**Calculated densities of states near the Fermi level for crystals that contain oxygen**

The table below lists densities of states near the Fermi level for 14 crystals that contain oxygen, calculated with LAK in VASP. Structural relaxation had been carried out earlier with r2SCAN, not with the method of these calculations. The mean atomic mass requires no calculation of the kind described here. It is fixed by the formula.

```
crystal    structure  DOS within 0.2 eV of the Fermi level (states/eV per atom)  mean atomic mass (u)
Na2TiCrO6     P4/mmm                                                      0.236                 24.18
ScAlSiO         R-3m                                                      0.101                 29.01
Sc2ZnGeO6     P4/mmm                                                      0.144                 32.39
NbVO4           Cmmm                                                      0.239                 34.64
ZnGa2GeO6     P4/mmm                                                      0.251                 37.34
Sr2MnMoO6      Fm-3m                                                      0.326                 42.21
KCaNbWO6       F-43m                                                      0.240                 45.19
BaSrNb2O6     P4/mmm                                                      0.265                 50.68
ScGaGeO         R-3m                                                      0.114                 50.83
Sr2NiReO6       I4/m                                                      0.337                 51.61
CaIrO3          Cmcm                                                      0.610                 56.06
SrNb2PbO6     P4/mmm                                                      0.313                 57.66
Hf2NbO6        P-3m1                                                      0.683                 60.65
ZrTaPb2O6     P4/mmm                                                      0.456                 78.26
```

The data show that a higher density of states near the Fermi level is usually found alongside a higher mean atomic mass. Compared with ZnGa2GeO6, ScGaGeO has a higher mean atomic mass, 50.83 u against 37.34 u. Its density of states near the Fermi level, however, is lower: 0.114 states/eV per atom against 0.251 states/eV per atom.

The tendency is broken by BaSrNb2O6 and Sr2MnMoO6 as well. The mean atomic mass is higher for BaSrNb2O6 (50.68 u) than for Sr2MnMoO6 (42.21 u), while the density of states near the Fermi level of BaSrNb2O6 (0.265 states/eV per atom) is lower than the density of states near the Fermi level of Sr2MnMoO6 (0.326 states/eV per atom). The highest density of states near the Fermi level in the table is that of Hf2NbO6, at 0.683 states/eV per atom, and the lowest is that of ScAlSiO, at 0.101 states/eV per atom. Of the crystals listed, 3 contain scandium. Their mean density of states near the Fermi level is 0.120 states/eV per atom, while that of the others is 0.360 states/eV per atom.